# Maximum atomic spin moment and degree of spin polarisation near the Fermi level across crystals that contain iron

Here are 13 crystals that contain iron. Their maximum atomic spin moment and degree of spin polarisation near the Fermi level were calculated with revTPSS in VASP. All structures had been relaxed with PBE before these runs.

```json
[
  {"crystal": "Cr3Fe3Sn2", "structure": "P-6m2", "max. spin moment of an atom (μB)": 2.296, "degree of spin polarisation (%)": 24.96},
  {"crystal": "FeCo", "structure": "R-3m", "max. spin moment of an atom (μB)": 2.589, "degree of spin polarisation (%)": 68.05},
  {"crystal": "FeCoNi", "structure": "I4mm", "max. spin moment of an atom (μB)": 2.684, "degree of spin polarisation (%)": 70.02},
  {"crystal": "FeNi", "structure": "C2/m", "max. spin moment of an atom (μB)": 2.688, "degree of spin polarisation (%)": 61.67},
  {"crystal": "Fe3Co5", "structure": "Pmm2", "max. spin moment of an atom (μB)": 2.749, "degree of spin polarisation (%)": 63.75},
  {"crystal": "TlFeO3", "structure": "R-3c", "max. spin moment of an atom (μB)": 2.879, "degree of spin polarisation (%)": 44.38},
  {"crystal": "Fe2NiPt3", "structure": "P2/m", "max. spin moment of an atom (μB)": 3.072, "degree of spin polarisation (%)": 56.04},
  {"crystal": "Fe2Ni3Pt3", "structure": "Cmmm", "max. spin moment of an atom (μB)": 3.180, "degree of spin polarisation (%)": 54.44},
  {"crystal": "InFePd6", "structure": "P4/mmm", "max. spin moment of an atom (μB)": 3.353, "degree of spin polarisation (%)": 17.47},
  {"crystal": "MnFe2Pt", "structure": "Pmm2", "max. spin moment of an atom (μB)": 3.424, "degree of spin polarisation (%)": 34.18},
  {"crystal": "Sr2Fe2S2OF2", "structure": "I4/mmm", "max. spin moment of an atom (μB)": 3.445, "degree of spin polarisation (%)": 53.56},
  {"crystal": "TiFeO3", "structure": "R-3", "max. spin moment of an atom (μB)": 3.602, "degree of spin polarisation (%)": 100.00},
  {"crystal": "FeO", "structure": "rock salt", "max. spin moment of an atom (μB)": 3.621, "degree of spin polarisation (%)": 98.96}
]
```

I see no consistent link between the degree of spin polarisation near the Fermi level and the maximum atomic spin moment in these data. TiFeO3 has the highest degree of spin polarisation near the Fermi level (100.00 %), InFePd6 the lowest (17.47 %).